For 14 crystals that contain rhodium, the density of states near the Fermi level and Fermi velocity given in the table were obtained from r2SCAN calculations performed with VASP 6.6.1.

\begin{tabular}{lrrr}
\hline
crystal & structure & DOS within 0.2 eV of the Fermi level (states/eV per atom) & mean Fermi velocity (×10⁵ m/s) \\
\hline
PtRh & R-3m & 1.621 & 4.36 \\
CuRh & Cmmm & 1.198 & 3.66 \\
NbRh & Pmma & 0.947 & 4.21 \\
ThRh3 & Cu3Au type & 0.836 & 4.62 \\
RhTe & NiAs type & 0.606 & 4.96 \\
MnRhSb & half-Heusler & 0.587 & 5.74 \\
RhBi & NiAs type & 0.580 & 6.67 \\
ThRh & Cmcm & 0.576 & 6.07 \\
RhGe & zinc blende & 0.371 & 8.84 \\
LiGa2Rh & Heusler & 0.349 & 8.98 \\
Li2InRh & F-43m & 0.341 & 7.92 \\
Li2AlRh & F-43m & 0.314 & 8.28 \\
MnCoRhGe & F-43m & 0.269 & 6.55 \\
Al3Rh & Cu3Au type & 0.268 & 6.70 \\
\hline
\end{tabular}

Across the table, the density of states near the Fermi level generally runs opposite to the Fermi velocity: where the Fermi velocity is higher, the density of states near the Fermi level is usually lower. Not all pairs follow the trend. For RhGe, the Fermi velocity is higher than for MnCoRhGe (8.84 ×10⁵ m/s against 6.55 ×10⁵ m/s), while the density of states near the Fermi level of RhGe (0.371 states/eV per atom) is higher than that of MnCoRhGe (0.269 states/eV per atom). Another case of this kind is LiGa2Rh, whose Fermi velocity of 8.98 ×10⁵ m/s exceeds the 6.70 ×10⁵ m/s of Al3Rh, yet whose density of states near the Fermi level of 0.349 states/eV per atom is higher than the corresponding 0.268 states/eV per atom. The density of states near the Fermi level is highest for PtRh (1.621 states/eV per atom) and lowest for Al3Rh (0.268 states/eV per atom).